# Layer spacing, interlayer binding energy and mean nearest-neighbour distance, sheets that contain sulfur

Calculated layer spacing, interlayer binding energy and mean nearest-neighbour distance of 11 sheets that contain sulfur. Method PET-MAD-S 1.6+D3(BJ), program UPET 0.3.1.

```
crystal                          form  layer spacing (Å)  binding energy of the two layers (J/m²)  mean nearest-neighbour distance (Å)
GaInS2   turned 180°, S over a hollow             7.8974                                    0.292                                 2.43
As2Te2S        turned 180°, Te over S             9.8056                                    0.341                                 2.76
BiSbS3            parallel, S over Bi             9.3279                                    0.334                                 2.73
SnSeS          turned 180°, Se over S             6.8205                                    0.164                                 2.63
In2SeS        turned 180°, Se over In             8.3103                                    0.299                                 2.58
ZrS2      parallel, S over a deeper S             5.7777                                    0.337                                 2.57
Bi2S3             parallel, S over Bi             9.3880                                    0.321                                 2.77
MoS2              parallel, S over Mo             6.1548                                    0.443                                 2.40
HfS2            turned 180°, S over S             6.3818                                    0.225                                 2.54
HfSeS             parallel, S over Hf             6.1141                                    0.325                                 2.58
Bi2Te2S          parallel, Te over Te            11.0865                                    0.185                                 3.01
```

In this table, layer spacing does not follow interlayer binding energy in any clear way. Similar interlayer binding energy, different layer spacing: As2Te2S has 0.341 J/m² and 9.8056 Å, ZrS2 has 0.337 J/m² and 5.7777 Å.